### A survey of maximum atomic spin moment and maximum gap near the Fermi level in point defects in crystals that contain oxygen

The table summarizes r2SCAN results from the unnamed code for the maximum atomic spin moment and maximum gap near the Fermi level of 10 point defects in crystals that contain oxygen.

| crystal | crystal structure | defect | max. spin moment of an atom (μB) | max. gap near the Fermi level (eV) |
|---|---|---|---|---|
| In2O3 | R-3c | 25% Cu | 1.017 | 0.9 |
| MgTa2O6 | P4_2/mnm | Cu-doped, cell of 36 atoms | 0.714 | 1.4 |
| BaSnP2O8 | C2/m | 25% Si | 0.543 | 4.2 |
| HfSiO4 | I4_1/amd | Zn-doped, cell of 48 atoms | 0.321 | 5.6 |
| BeO | wurtzite | P-doped, cell of 72 atoms | 0.298 | 5.0 |
| BaSc2Se4O12 | P-1 | Bi-doped, cell of 38 atoms | 0.291 | 4.2 |
| LuScSi2O7 | C2 | H interstitial, cell of 34 atoms | 0.287 | 5.4 |
| SrSiO3 | C2/c | Sb-doped, cell of 30 atoms | 0.284 | 1.7 |
| K2Al2Sb2O7 | P-3m1 | Pb-doped, cell of 26 atoms | 0.166 | 3.0 |
| CaO2 | C2/c | Na-doped, cell of 54 atoms | 0.099 | 3.5 |

The maximum gap near the Fermi level spans from 0.9 eV for In2O3 with 25% Cu up to 5.6 eV for Zn-doped HfSiO4. We find no consistent pattern linking the maximum atomic spin moment to the maximum gap near the Fermi level in this table. The H interstitial in LuScSi2O7 and Sb-doped SrSiO3 have nearly the same maximum atomic spin moment (0.287 μB and 0.284 μB), yet their maximum gap near the Fermi level values differ clearly, at 5.4 eV and 1.7 eV.